### Results for crystals of space group P-43m: elastic constant C11, elastic constant C12, mean nearest-neighbour distance and maximum zone-centre phonon frequency without LO shift

This table holds calculated elastic constant C11, elastic constant C12, mean nearest-neighbour distance and maximum zone-centre phonon frequency without LO shift for 10 crystals of space group P-43m. The calculations used PET-OMAD-S and were run in UPET 0.3.1.

| crystal | C11 (GPa) | C12 (GPa) | mean nearest-neighbour distance (Å) | max. phonon at Γ, no LO shift (cm⁻¹) |
|---|---|---|---|---|
| Ge3C5 | 414.8 | 122.09 | 1.767 | 850.40 |
| NbCu3Te4 | 60.0 | 21.27 | 2.592 | 256.13 |
| TaCu3Se4 | 73.3 | 16.59 | 2.431 | 271.42 |
| In7Au4Sn | 85.2 | 59.26 | 2.835 | 147.94 |
| GaAl3As4 | 98.7 | 50.10 | 2.458 | 361.81 |
| Al4Sb3P | 84.4 | 43.86 | 2.513 | 361.75 |
| Mg4SnN4 | 227.4 | 60.82 | 2.090 | 610.13 |
| Zn4Te3Se | 71.8 | 41.15 | 2.535 | 190.34 |
| Na2Mg3Te4 | 37.5 | 21.43 | 2.874 | 272.36 |
| Ta4GeC3 | 257.3 | 148.16 | 2.144 | 682.71 |

In most cases, the crystal with the higher elastic constant C11 also has the higher elastic constant C12. The tendency does not hold for TaCu3Se4 and Na2Mg3Te4. Here TaCu3Se4 has the higher elastic constant C11, 73.3 GPa against 37.5 GPa, but a lower elastic constant C12, 16.59 GPa against 21.43 GPa. The 3 crystals that contain tellurium have a mean elastic constant C11 of 56.4 GPa. The others have a mean of 177.3 GPa. Of all crystals listed, Ge3C5 has the highest elastic constant C11 (414.8 GPa) and Na2Mg3Te4 the lowest (37.5 GPa).